### Calculated density, mean nearest-neighbour distance and band gap of crystals that contain hydrogen

Below are density, mean nearest-neighbour distance and band gap of 15 crystals that contain hydrogen, calculated with PBEsol using SIESTA 5.4.2. The mean atomic mass is not a calculated result. It follows from the formula.

\begin{tabular}{lrrrrr}
\hline
crystal & structure & density (g/cm³) & mean atomic mass (u) & mean nearest-neighbour distance (Å) & band gap (eV) \\
\hline
TiH2 & fluorite & 3.938 & 16.63 & 1.8974 & 0.000 \\
Ca2CdH6 & I4/mmm & 3.352 & 22.07 & 2.0671 & 0.000 \\
ScHF2 & P4/mmm & 2.238 & 20.99 & 1.9711 & 2.856 \\
KH2N & I-4 & 1.203 & 13.78 & 1.4818 & 1.903 \\
InHClF & Pmmm & 3.508 & 42.57 & 2.0978 & 0.000 \\
Tl4NiPtH4 & P4/mmm & 11.263 & 107.53 & 1.9619 & 0.000 \\
NaHgH3 & cubic perovskite & 6.265 & 45.32 & 2.1204 & 0.000 \\
CdPbH4 & P4/mmm & 7.305 & 53.94 & 2.2433 & 0.000 \\
VH2 & fluorite & 4.837 & 17.65 & 1.8075 & 0.000 \\
LiH2N & I-4 & 1.240 & 5.74 & 1.3079 & 3.175 \\
CsSrH3 & cubic perovskite & 3.335 & 44.71 & 2.6044 & 2.556 \\
SrInH3 & cubic perovskite & 4.559 & 41.09 & 2.2816 & 0.000 \\
KH & rock salt & 1.512 & 20.05 & 2.8029 & 3.229 \\
KSrH3 & cubic perovskite & 2.251 & 25.95 & 2.4768 & 1.634 \\
BiHF2 & P4/mmm & 4.625 & 62.00 & 2.2118 & 0.000 \\
\hline
\end{tabular}

The highest density in the table belongs to Tl4NiPtH4, at 11.263 g/cm³, and the lowest to KH2N, at 1.203 g/cm³. As a rule, the entries with a higher density are those with a smaller band gap.

The trend does not hold for ScHF2 and KH2N. Although the density of ScHF2 is higher (2.238 g/cm³ versus 1.203 g/cm³), its band gap is larger (2.856 eV versus 1.903 eV). For the 3 entries that contain potassium, the mean density comes to 1.655 g/cm³, while the rest come to 4.705 g/cm³. The density barely separates Ca2CdH6 (3.352 g/cm³) from CsSrH3 (3.335 g/cm³), whereas the band gap does: 0.000 eV against 2.556 eV. As is usual for PBEsol, the calculated band gaps are likely smaller than measured ones.